Calculated static permittivity, electronic permittivity and density of crystals of space group R-3m

Calculated values of static permittivity, electronic permittivity and density are tabulated for 7 crystals of space group R-3m. The method is PBEsol and the program VASP 6.6.1.

| crystal | static relative permittivity | electronic relative permittivity | density (g/cm³) |
|---|---|---|---|
| AlAuS2 | 10.64 | 8.1 | 6.279 |
| NaLuS2 | 13.26 | 5.5 | 5.141 |
| CsLuS2 | 12.98 | 5.4 | 5.760 |
| NaInF4 | 8.53 | 2.4 | 4.621 |
| K2BrCl | 5.29 | 2.5 | 2.451 |
| KNaF2 | 5.97 | 2.0 | 2.700 |
| CsKCl2 | 5.72 | 2.5 | 2.842 |

There is a general tendency for the density to increase with the static permittivity. NaLuS2 and AlAuS2 go against this: NaLuS2 has the higher static permittivity (13.26 against 10.64), yet its density is lower (5.141 g/cm³ against 6.279 g/cm³). At 6.279 g/cm³, the density of AlAuS2 is the highest in the table. That of K2BrCl, 2.451 g/cm³, is the lowest.